This page collects the density and mean nearest-neighbour distance of 15 crystals that contain aluminium, as calculated with PET-MAD-S 1.6 in UPET. The column for mean atomic mass is derived from the formula alone and is not a calculated result.

| crystal | structure | mean atomic mass (u) | density (g/cm³) | mean nearest-neighbour distance (Å) |
|---|---|---|---|---|
| Sc3AlN4 | Cmmm | 27.2 | 4.275 | 2.163 |
| AlGa3O6 | R3 | 33.2 | 5.891 | 1.902 |
| Al3AsP2 | Cm | 36.3 | 2.831 | 2.385 |
| Al3Ni2 | P-3m1 | 39.7 | 4.865 | 2.411 |
| Al2AsP | P3m1 | 40.0 | 3.053 | 2.401 |
| Na2AlInCl6 | P4/mmm | 40.0 | 2.425 | 2.671 |
| AlCu | C2/m | 45.3 | 5.493 | 2.445 |
| AlAs | P4_2/mnm | 51.0 | 3.524 | 2.443 |
| ZnAl3Ga4 | Cm | 53.2 | 4.665 | 2.499 |
| Al6Sb3As2P | Cm | 59.0 | 3.818 | 2.495 |
| Sc2TaVAl2As2 | Pm | 65.7 | 6.411 | 2.591 |
| TiNbAl2Ru4 | R-3m | 74.9 | 8.744 | 2.625 |
| Nb6AlAu | Pm-3 | 97.7 | 9.177 | 2.657 |
| AlW | R-3m | 105.4 | 11.482 | 2.729 |
| LuAlIn2 | P4/mmm | 107.9 | 8.280 | 3.104 |

Crystals with a higher density mostly show a higher mean atomic mass as well, with some exceptions. Comparing AlGa3O6 and AlAs shows an exception. The density is higher for AlGa3O6 (5.891 g/cm³) than for AlAs (3.524 g/cm³). The mean atomic mass, however, is lower for AlGa3O6 (33.2 u) than for AlAs (51.0 u). Although the atoms of AlAs are heavier, it is the less dense of the two because they take up more room (24.0 Å³ per atom against 9.4 Å³ for AlGa3O6). In this set, Na2AlInCl6 has the lowest density, at 2.425 g/cm³, and AlW the highest density, at 11.482 g/cm³. Taking only the 3 crystals that contain phosphorus, the mean density is 3.234 g/cm³. For the others it is 6.269 g/cm³.